Values of density of states near the Fermi level and Fermi velocity for crystals that contain oxygen

Calculations with PBE, performed in VASP, provide the density of states near the Fermi level and Fermi velocity of the 12 crystals that contain oxygen shown below. The chemical formula fixes the mean atomic mass, so this quantity requires no calculation.

| crystal | structure | DOS within 0.2 eV of the Fermi level (states/eV per atom) | mean Fermi velocity (×10⁵ m/s) | mean atomic mass (u) |
|---|---|---|---|---|
| CoO | NiAs type | 1.213 | 1.493 | 37 |
| PrCuO2 | R-3m | 1.168 | 0.574 | 59 |
| CaGeCO | P3m1 | 0.986 | 1.680 | 35 |
| BaTiO2 | R3m | 0.659 | 2.312 | 54 |
| NaTiO2 | R-3m | 0.536 | 2.895 | 26 |
| MnO | rock salt | 0.453 | 3.434 | 35 |
| AlWCO | P3m1 | 0.442 | 3.107 | 60 |
| LiTiO2 | R3m | 0.403 | 3.770 | 22 |
| CuAgO2 | C2/m | 0.379 | 2.029 | 51 |
| TlAuO2 | R-3m | 0.318 | 3.214 | 108 |
| VBrO2 | P4/mmm | 0.236 | 2.838 | 41 |
| ZnSnO2 | P4/mmm | 0.224 | 6.134 | 54 |

At 1.213 states/eV per atom, CoO has the highest density of states near the Fermi level in the table, and ZnSnO2, at 0.224 states/eV per atom, has the lowest. As a rule, though with some exceptions, the Fermi velocity is lower for crystals whose density of states near the Fermi level is higher. The tendency does not hold for MnO and VBrO2: MnO has the higher density of states near the Fermi level of the two, 0.453 states/eV per atom against 0.236 states/eV per atom, but its Fermi velocity, 3.434 ×10⁵ m/s, is higher than that of VBrO2, 2.838 ×10⁵ m/s. NaTiO2 likewise departs from the trend. Its density of states near the Fermi level (0.536 states/eV per atom) is higher than that of CuAgO2 (0.379 states/eV per atom), while its Fermi velocity, at 2.895 ×10⁵ m/s, is higher than the 2.029 ×10⁵ m/s of CuAgO2.